**Computed formation energy and density of states near the Fermi level for crystals that contain oxygen**

Here we compare 7 crystals that contain oxygen by their formation energy and density of states near the Fermi level. Every value comes from a PBEsol calculation in Quantum ESPRESSO.

```json
[
  {"crystal": "BaSrZrNbO6", "structure": "F-43m", "formation energy (eV/atom)": -3.1448, "DOS within 0.2 eV of the Fermi level (states/eV per atom)": 0.2},
  {"crystal": "K2ZrWO6", "structure": "P4/mmm", "formation energy (eV/atom)": -2.5145, "DOS within 0.2 eV of the Fermi level (states/eV per atom)": 0.1},
  {"crystal": "CaMgCuO3", "structure": "Imm2", "formation energy (eV/atom)": -2.0111, "DOS within 0.2 eV of the Fermi level (states/eV per atom)": 0.1},
  {"crystal": "SrCaRu2O6", "structure": "I-42m", "formation energy (eV/atom)": -1.8790, "DOS within 0.2 eV of the Fermi level (states/eV per atom)": 0.6},
  {"crystal": "Li2CuO2", "structure": "Immm", "formation energy (eV/atom)": -1.3967, "DOS within 0.2 eV of the Fermi level (states/eV per atom)": 0.6},
  {"crystal": "ZnCoSO", "structure": "P3m1", "formation energy (eV/atom)": -0.5423, "DOS within 0.2 eV of the Fermi level (states/eV per atom)": 0.7},
  {"crystal": "Li2Ag4O3", "structure": "P-3m1", "formation energy (eV/atom)": -0.4647, "DOS within 0.2 eV of the Fermi level (states/eV per atom)": 0.5}
]
```

Crystals with a higher density of states near the Fermi level mostly have a higher formation energy as well. Compare BaSrZrNbO6 with CaMgCuO3. The density of states near the Fermi level is higher for BaSrZrNbO6, 0.2 states/eV per atom against 0.1 states/eV per atom, and still the formation energy of BaSrZrNbO6 is lower: -3.1448 eV/atom against -2.0111 eV/atom.

Whether every one of these crystals can be made is a question such calculations leave open. Some exist only on paper.